**Band gap and ionisation energy across films with (11-20) faces**

Here are band gap and ionisation energy for 8 films with (11-20) faces. None of these are measured. They were calculated with PBE in CP2K. These calculations start from structures relaxed with PBEsol.

| crystal | crystal structure | film | band gap (eV) | ionisation energy (eV) |
|---|---|---|---|---|
| Si3Sn(11-20) | P3m1 | 4.0 Å, H-capped | 2.83 | 5.5 |
| ZnHgS2(11-20) | P3m1 | 3.9 Å | 2.27 | 6.1 |
| MgSiN2(11-20) | P3m1 | 6.2 Å | 1.93 | 5.1 |
| B2PN(11-20) | R3m | 5.8 Å | 1.17 | 5.4 |
| SnPbTeSe(11-20) | R3m | 4.4 Å | 1.11 | 4.6 |
| ZnGeAs2(11-20) | R3m | 4.0 Å | 1.04 | 5.4 |
| Ga4InSb5(11-20) | R3m | 8.8 Å | 0.58 | 4.5 |
| InBAsN(11-20) | R3m | 6.9 Å | 0.31 | 4.7 |

ZnHgS2(11-20) has the highest ionisation energy, at 6.1 eV. Ga4InSb5(11-20) has the lowest, at 4.5 eV. Compare band gap and ionisation energy. In most cases, the crystal with the larger band gap also has the higher ionisation energy. The tendency does not hold for MgSiN2(11-20) and ZnGeAs2(11-20). The band gap is 1.93 eV for MgSiN2(11-20) and 1.04 eV for ZnGeAs2(11-20). The ionisation energy is 5.1 eV for MgSiN2(11-20) and 5.4 eV for ZnGeAs2(11-20), so lower for MgSiN2(11-20).